# Elastic constant C12, maximum zone-centre phonon frequency without LO shift and transverse speed of sound for a set of crystals of four elements

Listed here are the elastic constant C12, maximum zone-centre phonon frequency without LO shift and transverse speed of sound of 13 crystals of four elements. All values were obtained from SevenNet-l3i5 calculations run in SevenNet.

```
crystal      structure  C12 (GPa)  max. phonon at Γ, no LO shift (cm⁻¹)  transverse speed of sound (km/s)
ZrHfCrN3          P3m1     163.42                                519.67                              2.56
LaYAl2O6        P4/mmm     143.15                                746.43                              4.43
Mn2ZnCdO4       P4/mmm     131.69                                466.25                              2.70
Zn2Fe3Co3C2       P4mm     123.94                                723.93                              2.59
MgCdSn2O6           R3     121.18                                596.16                              2.98
Zr3Co3Si2Ge        P-6     120.75                                364.65                              2.86
HfZnIn2O6          R-3     118.87                                660.91                              2.68
Ba2VInO6         Fm-3m      96.57                                725.15                              3.29
AlInCu2O4        P-3m1      93.66                                741.19                              2.90
TiCdCu2Se4       I-42m      51.30                                305.22                              1.66
Sr2NiCuP2        P-6m2      49.93                                260.63                              2.67
ZnHg4Te4Se         I-4      27.78                                162.31                              1.37
SnPb2TeSe2       P-3m1      25.09                                148.03                              1.72
```

The lowest transverse speed of sound is obtained for ZnHg4Te4Se (1.37 km/s) and the highest transverse speed of sound for LaYAl2O6 (4.43 km/s). Where a crystal has a higher maximum zone-centre phonon frequency without LO shift than another, its transverse speed of sound is in most cases higher as well. A counterexample is given by Zn2Fe3Co3C2 and Zr3Co3Si2Ge. Although Zn2Fe3Co3C2 has the higher maximum zone-centre phonon frequency without LO shift (723.93 cm⁻¹ against 364.65 cm⁻¹), a lower transverse speed of sound is obtained for it (2.59 km/s against 2.86 km/s). Of the crystals listed, 3 contain selenium. Their mean transverse speed of sound is 1.58 km/s, against 2.97 km/s for the remainder. A pair with nearly identical maximum zone-centre phonon frequency without LO shift is LaYAl2O6 and AlInCu2O4, at 746.43 cm⁻¹ and 741.19 cm⁻¹. Their values of transverse speed of sound, 4.43 km/s and 2.90 km/s, are quite different.